For 9 crystals of space group C222, the effective electron masses were calculated with mBJ using VASP, and the results are given in the following table. Before these calculations, the structures had been relaxed using PBE. The mean atomic mass was determined from the chemical formula and not from the calculations.

```
crystal      electron mass (mₑ)  mean atomic mass (u)
In6P5N                     0.09                    71
RbKMg4As2S2                0.27                    44
Al6P5N                     0.34                    28
Ge2SnO6                    0.51                    40
Sn2CO6                     0.52                    38
Ge2CO6                     0.55                    28
Si2CO6                     0.60                    18
Si2GeO6                    0.63                    25
SnC2O6                     0.70                    27
```

The largest effective electron mass in the table was that of SnC2O6 (0.70 mₑ), and the smallest was that of In6P5N (0.09 mₑ). The effective electron mass and the mean atomic mass generally moved in opposite directions: a larger effective electron mass mostly went with a lower mean atomic mass.

One exception was SnC2O6, whose effective electron mass of 0.70 mₑ was larger than the 0.60 mₑ of Si2CO6, while its mean atomic mass, 27 u, was higher than that of Si2CO6, 18 u. Each step down the group in the series Si2CO6 0.60 mₑ, Ge2CO6 0.55 mₑ, Sn2CO6 0.52 mₑ brought a decrease in the effective electron mass. Averaged over the 6 crystals that contain oxygen, the effective electron mass was 0.58 mₑ, and over the remaining ones 0.23 mₑ.